Crystals that contain magnesium compared by volume per atom, formation energy and band gap

Below are 14 crystals that contain magnesium. For each, the table gives volume per atom, formation energy and band gap, calculated with r2SCAN in the unnamed code.

| crystal | structure | volume per atom (Å³) | formation energy (eV/atom) | band gap (eV) |
|---|---|---|---|---|
| Sr2MgTeO6 | Fm-3m | 12.4 | -2.5455 | 3.437 |
| Mg2ZnO3 | Immm | 9.4 | -2.4954 | 3.634 |
| MgSiSnO5 | Amm2 | 11.1 | -2.3590 | 3.081 |
| MgZn2Ge3O6 | P3m1 | 15.1 | -1.3139 | 0.617 |
| MgCd3Cu2O6 | P31m | 13.8 | -1.1432 | 0.000 |
| MgCdH3F | Amm2 | 11.5 | -0.8110 | 2.363 |
| MgZn5Te3S3 | P31m | 24.6 | -0.7581 | 0.715 |
| Mg2ZnC3N6 | C2/m | 10.8 | -0.5615 | 3.451 |
| MgBe4CdTe6 | P3 | 26.3 | -0.5165 | 2.518 |
| MgZn5Te6 | P-31m | 24.2 | -0.3281 | 0.000 |
| Y3Mg2Zn | P-3m1 | 25.9 | -0.1912 | 0.000 |
| Mg2Sb | antifluorite | 27.0 | -0.1867 | 0.000 |
| CaLaMg4 | F-43m | 28.3 | -0.1359 | 0.000 |
| Mg2ZnSi2 | P2/c | 19.0 | 0.1018 | 0.000 |

The largest volume per atom belongs to CaLaMg4 (28.3 Å³). The smallest volume per atom belongs to Mg2ZnO3 (9.4 Å³). Look at volume per atom and formation energy side by side. A larger volume per atom usually comes with a higher formation energy. MgZn2Ge3O6 goes against this. Its volume per atom is larger than that of Mg2ZnC3N6, 15.1 Å³ against 10.8 Å³. Yet its formation energy is lower: -1.3139 eV/atom against -0.5615 eV/atom. The 5 crystals that contain oxygen have a mean volume per atom of 12.4 Å³. The others average 22.0 Å³.